### Crystals that contain aluminium: band gaps

For 12 crystals that contain aluminium, the table gives the band gaps that GPAW 26.7.0 yields at the HSE06@PBE level. A relaxation with rev-vdW-DF2 precedes these calculations and fixes the structures. The mean atomic mass does not come from the calculations but follows from the formula.

| crystal | structure | band gap (eV) | mean atomic mass (u) |
|---|---|---|---|
| AlB3SbN3 | Imm2 | 1.279 | 27.90 |
| AlB3P2N2 | P3m1 | 1.070 | 18.67 |
| Al2B2AsN3 | P-6m2 | 0.933 | 24.07 |
| AlB3N4 | Pm | 4.252 | 14.43 |
| AlB7N8 | Amm2 | 4.596 | 13.42 |
| AlB4N5 | Cm | 3.506 | 14.03 |
| Al3B3PN5 | P-6m2 | 0.499 | 17.87 |
| AlBN2 | P-62m | 3.783 | 16.45 |
| AlGe2SbSe5 | P3m1 | 0.626 | 76.54 |
| AlB3As4 | Pmm2 | 1.171 | 44.89 |
| AlB3N4 | C2/m | 4.214 | 14.43 |
| AlSbO3 | P4mm | 2.160 | 39.35 |

AlB7N8 shows the largest band gap in the table (4.596 eV), while Al3B3PN5 shows the smallest (0.499 eV). Where the band gap is larger, the mean atomic mass is usually lower. AlB3As4 and Al3B3PN5 run against this tendency: AlB3As4 has the larger band gap of the two (1.171 eV against 0.499 eV), yet its mean atomic mass, 44.89 u, is higher than that of Al3B3PN5, 17.87 u.